Worked example: maximum atomic spin moment and density of states near the Fermi level of crystals of three elements

For this exercise, 15 crystals of three elements were calculated with PBE+D3(BJ) in the unnamed code, and the table gives their maximum atomic spin moment and density of states near the Fermi level.

```
crystal	max. spin moment of an atom (μB)	DOS within 0.2 eV of the Fermi level (states/eV per atom)
InCuBr4 (P3m1)	0.311	0.99
ReTeSe (P-6m2)	0.418	0.85
VWO4 (P-6m2)	0.428	0.31
V2TeS3 (P3m1)	0.661	0.61
VSnS4 (C2/m)	0.710	0.44
ZrVS4 (P2/m)	0.902	0.51
NiPS3 (C2/m)	1.216	0.28
TiVTe4 (P2/m)	1.219	0.58
VSnSe4 (P3m1)	1.236	0.42
Cr2MoS6 (C2/m)	1.293	0.50
VPtSe4 (P-3m1)	1.321	0.43
VBrO (Pmmn)	1.496	0.77
FeCoO4 (P2/m)	1.869	0.60
LaNdTe6 (Amm2)	3.163	0.37
LaTbTe6 (Amm2)	5.855	0.64
```

For this set, the maximum atomic spin moment and the density of states near the Fermi level appear to be unrelated. The maximum atomic spin moment is 1.216 μB for NiPS3 and 1.219 μB for TiVTe4, nearly the same. The density of states near the Fermi level, however, is 0.28 states/eV per atom for the first and 0.58 states/eV per atom for the second.